## A table of formation energy and lattice parameter a for crystals of the ReO3 type

Here we have 11 crystals of the ReO3 type, and for each one the table lists the formation energy and lattice parameter a, all calculated with PBE in GPAW.

```
crystal,formation energy (eV/atom),a (Å)
ScF3,-3.97,4.06
AlF3,-3.49,3.66
InF3,-2.49,4.18
SbF3,-2.25,4.42
WO3,-2.13,3.83
MoO3,-1.83,3.81
CoF3,-1.69,3.83
WS3,-0.02,4.68
MoS3,-0.01,4.68
MoSe3,0.14,4.94
WSe3,0.20,4.94
```

On the whole, formation energy and lattice parameter a go up together, in the sense that crystals whose formation energy is higher mostly have a larger lattice parameter a. Not every pair fits. With -1.83 eV/atom, MoO3 has a higher formation energy than ScF3 (-3.97 eV/atom), and still its lattice parameter a of 3.81 Å is smaller than that of ScF3, 4.06 Å. Next, CoF3 and SbF3 give us one more exception. Even though CoF3 has the higher formation energy (-1.69 eV/atom, compared with -2.25 eV/atom for SbF3), the lattice parameter a of CoF3 is smaller, at 3.83 Å against 4.42 Å. For MoO3 -1.83 eV/atom, MoS3 -0.01 eV/atom, MoSe3 0.14 eV/atom, where one element steps down a group, the formation energy increases from each crystal to the next.